For 16 crystals that contain selenium, we report the minimum direct gaps as obtained from calculations with LDA, run in VASP. The geometries come from an earlier relaxation with PBEsol and were kept as they were for the present calculations. Unlike the other columns, the mean atomic mass is not calculated in these runs. It is derived from the formula alone.

```
crystal,minimum direct gap (eV),mean atomic mass (u)
Tl2SnSe3 (P-1),0.70,127.4
Ge2PbTe2Se (P1),0.57,114.4
Cd4Te3Se (Cm),0.29,113.9
MgCd4Te3Se2 (I-4m2),0.59,101.5
Ge2SnSe3 (Cm),0.24,83.5
SrSe (rock salt),2.55,83.3
ZrSe2 (Pca2_1),0.69,83.1
Ga5CuSe8 (P-42m),0.43,74.6
GaCu2BSe4 (I-4),0.90,65.4
ZrSeO (P2_13),2.47,62.1
MgAl2Se2S2 (I4_1md),1.67,42.9
Mg2SeS (P-4m2),2.62,39.9
Si3GeP4SeO (P1),1.07,37.6
Na3AlSeC (Ima2),0.90,31.2
Si3GeSeN4O (P1),3.56,30.8
ZnH4SeN2 (P2_1),2.32,22.0
```

The minimum direct gap ranges from 0.24 eV for Ge2SnSe3 up to 3.56 eV for Si3GeSeN4O. Looking at the minimum direct gap and the mean atomic mass side by side, one tends to fall as the other rises: a larger minimum direct gap mostly comes with a lower mean atomic mass. One departure from this trend is SrSe: its minimum direct gap of 2.55 eV is larger than that of Na3AlSeC (0.90 eV), yet its mean atomic mass, 83.3 u, is higher than the 31.2 u of Na3AlSeC. The 3 crystals that contain oxygen have a mean minimum direct gap of 2.37 eV, compared with 1.11 eV for the rest. Tl2SnSe3 and ZrSe2 have nearly the same minimum direct gap, 0.70 eV and 0.69 eV, but clearly different mean atomic masses, 127.4 u and 83.1 u.